Using the unnamed code with PBEsol, the band gap, mean nearest-neighbour distance and electron affinity were calculated for each of 12 films that contain tellurium, and the table records the results.

```
crystal            crystal structure    film  band gap (eV)  mean nearest-neighbour distance (Å)  electron affinity (eV)
Cd4TeS3(11-20)                  R-3m   7.8 Å            0.2                               2.5710                   4.812
Hg5Te2Se2S(11-20)                R3m   8.8 Å            0.6                               2.6148                   4.538
Ge3TeSeS(11-20)                 P3m1   7.9 Å            0.8                               2.5382                   4.110
MgZnHgTe3(11-20)                P3m1  11.2 Å            1.2                               2.6805                   3.967
PbTe(11-20)                NiAs type  13.5 Å            0.4                               3.0965                   3.952
Hg2TeSe(11-20)                  P3m1   4.5 Å            1.5                               2.6027                   3.774
CdTe(110)                zinc blende   6.9 Å            1.5                               2.7677                   3.737
Zn2CdTe3(100)                  I-4m2   6.6 Å            1.4                               2.6315                   3.730
Pb5Te4Se(110)                 I4/mmm  12.8 Å            0.9                               3.0286                   3.706
Zn4TeSe2S(11-20)                P3m1  10.0 Å            1.7                               2.3791                   3.693
ZnCdTe2(11-20)                  P3m1  11.0 Å            1.6                               2.6463                   3.663
ZnTe(110)                zinc blende  19.3 Å            1.5                               2.6043                   3.596
```

- As a rule, though not without exceptions, the crystals with the larger band gap were those with the smaller electron affinity.
- This did not hold for Hg2TeSe(11-20) and Pb5Te4Se(110). Although the band gap was larger for Hg2TeSe(11-20) (1.5 eV) than for Pb5Te4Se(110) (0.9 eV), the electron affinity of Hg2TeSe(11-20) (3.774 eV) was larger than that of Pb5Te4Se(110) (3.706 eV).
- The band gap was largest for Zn4TeSe2S(11-20) and smallest for Cd4TeS3(11-20), with values of 1.7 eV and 0.2 eV.
- We split the table into the 5 crystals that contain zinc and the others. The mean band gap was 1.5 eV for the first group and 0.8 eV for the second.